Crystals that contain silicon: volume per atom, density and density of states near the Fermi level

What we had here were 7 crystals that contain silicon, and for each of them we calculated the volume per atom, density and density of states near the Fermi level with r2SCAN, using the unnamed code.

\begin{tabular}{lrrrr}
\hline
crystal & structure & volume per atom (Å³) & density (g/cm³) & DOS within 0.2 eV of the Fermi level (states/eV per atom) \\
\hline
Si5Pb3 & Pmm2 & 26.9 & 5.9 & 0.21 \\
BaPdSiGe2 & I4mm & 21.1 & 6.6 & 0.38 \\
ThRhSi3 & I4mm & 17.6 & 7.9 & 0.32 \\
PtSiGe & half-Heusler & 16.9 & 9.7 & 0.37 \\
NbVSi2 & Pmmm & 14.3 & 5.8 & 0.60 \\
TaRu3Si2 & P4/mmm & 13.4 & 11.1 & 0.53 \\
TiNiSi & P-62m & 13.0 & 5.7 & 0.58 \\
\hline
\end{tabular}

As a tendency rather than a strict rule, the crystals with the higher densities of states near the Fermi level had the smaller volumes per atom. BaPdSiGe2 and ThRhSi3 were among the cases that broke the trend. With 0.38 states/eV per atom, BaPdSiGe2 had a density of states near the Fermi level that was higher than the 0.32 states/eV per atom of ThRhSi3, and still its volume per atom of 21.1 Å³ was larger than the 17.6 Å³ of ThRhSi3. Looking down the density of states near the Fermi level column, NbVSi2 came out on top with 0.60 states/eV per atom, while Si5Pb3 was at the other end with 0.21 states/eV per atom.